Listed below are 12 crystals that contain iron together with their degree of spin polarisation near the Fermi level, net spin moment per atom and Fermi velocity. These quantities were computed with LDA, and the calculations were run in GPAW. The crystal structures used in these calculations had previously been relaxed with PBE. The mean atomic mass follows from the formula of each compound and is included for reference, not as a calculated result.

```json
[
  {"crystal": "Ga2FeAg", "structure": "Amm2", "degree of spin polarisation (%)": 54, "net moment per atom (μB)": 0.55, "mean Fermi velocity (×10⁵ m/s)": 3.2, "mean atomic mass (u)": 76},
  {"crystal": "FeGe", "structure": "NiAs type", "degree of spin polarisation (%)": 23, "net moment per atom (μB)": 0.73, "mean Fermi velocity (×10⁵ m/s)": 2.4, "mean atomic mass (u)": 64},
  {"crystal": "BeFeNi2", "structure": "P4/mmm", "degree of spin polarisation (%)": 28, "net moment per atom (μB)": 0.76, "mean Fermi velocity (×10⁵ m/s)": 3.9, "mean atomic mass (u)": 46},
  {"crystal": "FePt3", "structure": "Cu3Au type", "degree of spin polarisation (%)": 38, "net moment per atom (μB)": 1.05, "mean Fermi velocity (×10⁵ m/s)": 2.8, "mean atomic mass (u)": 160},
  {"crystal": "MnFe", "structure": "CsCl type", "degree of spin polarisation (%)": 49, "net moment per atom (μB)": 1.52, "mean Fermi velocity (×10⁵ m/s)": 3.0, "mean atomic mass (u)": 55},
  {"crystal": "FeCo2Ni", "structure": "P3m1", "degree of spin polarisation (%)": 50, "net moment per atom (μB)": 1.55, "mean Fermi velocity (×10⁵ m/s)": 2.9, "mean atomic mass (u)": 58},
  {"crystal": "FeNi", "structure": "R-3m", "degree of spin polarisation (%)": 48, "net moment per atom (μB)": 1.55, "mean Fermi velocity (×10⁵ m/s)": 3.3, "mean atomic mass (u)": 57},
  {"crystal": "Fe3Ge", "structure": "Cu3Au type", "degree of spin polarisation (%)": 66, "net moment per atom (μB)": 1.56, "mean Fermi velocity (×10⁵ m/s)": 2.2, "mean atomic mass (u)": 60},
  {"crystal": "FePd", "structure": "R-3m", "degree of spin polarisation (%)": 69, "net moment per atom (μB)": 1.61, "mean Fermi velocity (×10⁵ m/s)": 3.6, "mean atomic mass (u)": 81},
  {"crystal": "Fe2CoPt", "structure": "P2/m", "degree of spin polarisation (%)": 58, "net moment per atom (μB)": 1.83, "mean Fermi velocity (×10⁵ m/s)": 2.6, "mean atomic mass (u)": 91},
  {"crystal": "Fe2CoPd", "structure": "P2/m", "degree of spin polarisation (%)": 69, "net moment per atom (μB)": 1.85, "mean Fermi velocity (×10⁵ m/s)": 2.6, "mean atomic mass (u)": 69},
  {"crystal": "Fe2CoNi", "structure": "P4/mmm", "degree of spin polarisation (%)": 76, "net moment per atom (μB)": 1.94, "mean Fermi velocity (×10⁵ m/s)": 2.3, "mean atomic mass (u)": 57}
]
```

Among the crystals in the table, Fe2CoNi has the highest degree of spin polarisation near the Fermi level, at 76 %, and FeGe has the lowest degree of spin polarisation near the Fermi level, at 23 %. The table shows a tendency for the degree of spin polarisation near the Fermi level to increase along with the net spin moment per atom, such that crystals with a larger net spin moment per atom mostly have a higher degree of spin polarisation near the Fermi level. One deviation concerns FePt3 and Ga2FeAg. The net spin moment per atom is larger for FePt3, at 1.05 μB against 0.55 μB, but the degree of spin polarisation near the Fermi level of FePt3, 38 %, is lower than that of Ga2FeAg, 54 %.